Crystals of three elements: volume per atom, maximum zone-centre phonon frequency without LO shift and bulk modulus

In the following table, 7 crystals of three elements are compared by their volume per atom, maximum zone-centre phonon frequency without LO shift and bulk modulus. These values come from calculations with PBEsol in VASP 6.6.1. The mean atomic mass is included for comparison. It is found from the formula rather than from the calculations.

| crystal | structure | volume per atom (Å³) | max. phonon at Γ, no LO shift (cm⁻¹) | mean atomic mass (u) | bulk modulus (GPa) |
|---|---|---|---|---|---|
| Na2Be3S4 | P-6m2 | 19.9 | 729.23 | 22.36 | 38.3 |
| ScInN2 | P4/nmm | 11.9 | 585.52 | 46.95 | 194.3 |
| BiPO4 | I4_1/a | 11.7 | 929.21 | 50.66 | 149.9 |
| BaTiS3 | P3m1 | 22.9 | 406.04 | 56.28 | 66.8 |
| TiAlAu | half-Heusler | 18.3 | 278.69 | 90.61 | 130.5 |
| NbWSi | P-62m | 15.2 | 486.65 | 101.61 | 246.3 |
| AlTlBi2 | P4/mmm | 27.3 | 100.54 | 162.33 | 36.3 |

- When the crystals are compared, those with a larger volume per atom usually show a lower bulk modulus, though there may be exceptions.
- An exception is NbWSi: its volume per atom is larger than that of BiPO4 (15.2 Å³ against 11.7 Å³), yet its bulk modulus is higher (246.3 GPa against 149.9 GPa).
- Of the crystals in the table, AlTlBi2 has the largest volume per atom, at 27.3 Å³, and BiPO4 has the smallest volume per atom, at 11.7 Å³.